# Results for point defects in crystals that contain nitrogen: change in volume per atom and density of states near the Fermi level

For 10 point defects in crystals that contain nitrogen, I calculated the change in volume per atom and density of states near the Fermi level with PBEsol, using Quantum ESPRESSO. The values are collected below.

```
crystal   crystal structure                                               defect  change in volume (%)  DOS within 0.4 eV of the Fermi level (states/eV per atom)
Hf2CN                  R-3m                                             7.14% Ti                 -1.13                                                        0.2
ZrN               rock salt                                               3.7% V                 -0.86                                                        0.3
Hf4NbN5                R-3m                                             8.33% Ta                 -0.62                                                        0.3
Zr3Hf3N4                 Cm                                              12.5% O                  0.12                                                        0.5
Zr2TiN3                Immm                                              16.7% O                  0.50                                                        0.4
TiWN                   P3m1                           Ta-doped, cell of 27 atoms                  0.57                                                        0.4
ZrHfN2                P-6m2      25% O, −1.2% biaxial strain in the (0001) plane                  0.97                                                        0.3
MoN                  P6_3mc                            F-doped, cell of 32 atoms                  1.37                                                        0.4
NbN                 WC type  12.5% Sn, +0.75% biaxial strain in the (0001) plane                  1.76                                                        0.2
Ca2N                   R-3m                                              14.3% C                  2.90                                                        0.4
```

The change in volume per atom ranges from -1.13 % for Hf2CN with 7.14% Ti to 2.90 % for Ca2N with 14.3% C. The density of states near the Fermi level does not follow the change in volume per atom in any recognisable pattern here. Of the crystals listed, 4 contain hafnium. Their mean change in volume per atom is -0.16 %, while the others have a mean of 1.04 %.